This entry covers 17 crystals that contain silver. Their formation energy, longitudinal speed of sound, Poisson's ratio and bulk modulus come from PBEsol calculations run in the unnamed code.

| crystal | formation energy (eV/atom) | longitudinal speed of sound (km/s) | Poisson's ratio | bulk modulus (GPa) |
|---|---|---|---|---|
| BaAg2GeSe4 (I222) | -0.6990 | 3.126 | 0.34 | 39.1 |
| AgBiPCl (Pmn2_1) | -0.2242 | 3.143 | 0.31 | 43.1 |
| SrAgBiSe3 (P2_1/m) | -0.8521 | 3.284 | 0.29 | 43.5 |
| Ba2Ag2BiAs (P-6m2) | -0.7125 | 3.325 | 0.25 | 45.0 |
| Cu3AgBr4 (P-43m) | -0.3247 | 3.331 | 0.42 | 49.5 |
| TlAgSe (Pnma) | -0.2119 | 2.802 | 0.38 | 53.7 |
| LiCdAgSiS4 (I-4) | -0.7361 | 4.561 | 0.34 | 54.4 |
| Al2Ag2TeSe3 (C2) | -0.4944 | 3.971 | 0.36 | 57.9 |
| GaAgSe2 (I-42d) | -0.4119 | 3.854 | 0.36 | 60.5 |
| AlGa2Ag3Se6 (C2) | -0.4318 | 3.923 | 0.36 | 60.7 |
| Zn2AlAgSe4 (I-42m) | -0.6138 | 4.276 | 0.34 | 63.7 |
| LiAg2 (CdI2 type) | -0.1091 | 3.756 | 0.34 | 73.7 |
| Ag2GeO3 (Pmmn) | -0.7912 | 4.470 | 0.38 | 102.8 |
| AlAg7 (Fm-3m) | -0.0515 | 4.203 | 0.35 | 119.6 |
| LiTa2AgO6 (R3) | -2.3724 | 5.195 | 0.28 | 134.7 |
| AgAsN2 (I-42d) | 0.5215 | 5.467 | 0.36 | 146.9 |
| AlAgRhRu (F-43m) | -0.0391 | 5.460 | 0.35 | 204.9 |

A higher longitudinal speed of sound tends to come with a higher bulk modulus in this table. It does not hold for LiCdAgSiS4 and LiAg2. Here the crystal with the higher longitudinal speed of sound, LiCdAgSiS4 (4.561 km/s against 3.756 km/s), is also the one whose bulk modulus is lower (54.4 GPa against 73.7 GPa). SrAgBiSe3 and TlAgSe are a further exception. SrAgBiSe3 has the higher longitudinal speed of sound (3.284 km/s against 2.802 km/s), yet its bulk modulus is lower (43.5 GPa against 53.7 GPa). On average, the bulk modulus comes to 43.9 GPa for the 3 crystals that contain bismuth and to 87.3 GPa for the remaining ones.